Below, the table shows the elastic constant C33 and bulk modulus of 17 crystals of four elements, as we calculate them with SevenNet-0+D3(BJ) in SevenNet.

| crystal | C33 (GPa) | bulk modulus (GPa) |
|---|---|---|
| Zn5Te2Se2S (R3m) | 98 | 60.8 |
| Ba2TiPbO6 (P4/mmm) | 233 | 129.2 |
| LuGa2InO6 (P-3m1) | 245 | 171.0 |
| Sr2NiSeO6 (I4/m) | 205 | 139.6 |
| InSbTeSe2 (R3m) | 52 | 42.3 |
| K3NaTe2O8 (P-3m1) | 85 | 31.4 |
| SbAsTe2S (R3m) | 43 | 39.2 |
| Ba2TaAlO6 (P4/mmm) | 223 | 155.2 |
| Lu2AsPO8 (I-4m2) | 341 | 151.1 |
| Al3Ga5Se6S2 (P3m1) | 43 | 28.1 |
| GaInTeSe (P3m1) | 37 | 25.3 |
| ScGa2InO6 (R3) | 258 | 185.9 |
| HfSn3SeS7 (P3m1) | 25 | 32.6 |
| ZnAlAsSe (R3m) | 117 | 67.4 |
| GaInCu2O4 (P-3m1) | 404 | 140.2 |
| Cs2CdTe2O6 (R-3m) | 65 | 42.1 |
| KNa4AuSb2 (R-3m) | 26 | 22.6 |

Crystals with a higher elastic constant C33 tend to have a higher bulk modulus as well. GaInCu2O4 does not follow this trend. Its elastic constant C33 is higher than that of LuGa2InO6 (404 GPa against 245 GPa), but its bulk modulus is lower (140.2 GPa against 171.0 GPa). Taking the 9 crystals that contain oxygen as one group, we obtain a mean bulk modulus of 127.3 GPa. The other crystals give 39.8 GPa.